# Films with (001) faces: ionisation energy, electron affinity and minimum direct gap

This entry collects calculated values of the ionisation energy, electron affinity and minimum direct gap for 11 films with (001) faces. All calculations were carried out in GPAW at the HSE06@PBE level. The crystal structures had been relaxed with PBE before these calculations were performed.

```
crystal,crystal structure,film,ionisation energy (eV),electron affinity (eV),minimum direct gap (eV)
LuN(001),rock salt,4.7 Å,3.810,2.101,1.71
BaI2(001),Pnma,10.8 Å,7.276,2.237,5.07
CsGaS2(001),C2/c,11.0 Å,5.999,2.323,3.68
Mg2TeS(001),–,"12 Å, S at the surface",5.098,3.294,1.86
Si(001),diamond,"9.6 Å, H-capped",5.488,3.498,1.99
Na4SnS4(001),P-42_1c,7.0 Å,6.645,3.611,3.03
ZnAs(001),Pbca,7.6 Å,5.141,3.750,1.51
ZnO(001),rock salt,6.5 Å,6.554,4.264,3.43
AlGaS3(001),C2/m,6.9 Å,7.337,4.482,3.11
AlGaO3(001),C2/m,16.8 Å,8.398,5.158,3.33
GeO2(001),P4_32_12,9.1 Å,9.496,5.812,3.68
```

In general, a higher ionisation energy goes together with a larger minimum direct gap in this set, although the relation is not strict. An exception is AlGaS3(001) compared with CsGaS2(001): its ionisation energy is higher, 7.337 eV against 5.999 eV, yet its minimum direct gap, 3.11 eV, is smaller than the 3.68 eV of CsGaS2(001). Although the ionisation energy of BaI2(001) (7.276 eV) is close to that of AlGaS3(001) (7.337 eV), their minimum direct gap values, 5.07 eV and 3.11 eV, are distinctly different. The largest minimum direct gap in the table belongs to BaI2(001) (5.07 eV), the smallest to ZnAs(001) (1.51 eV).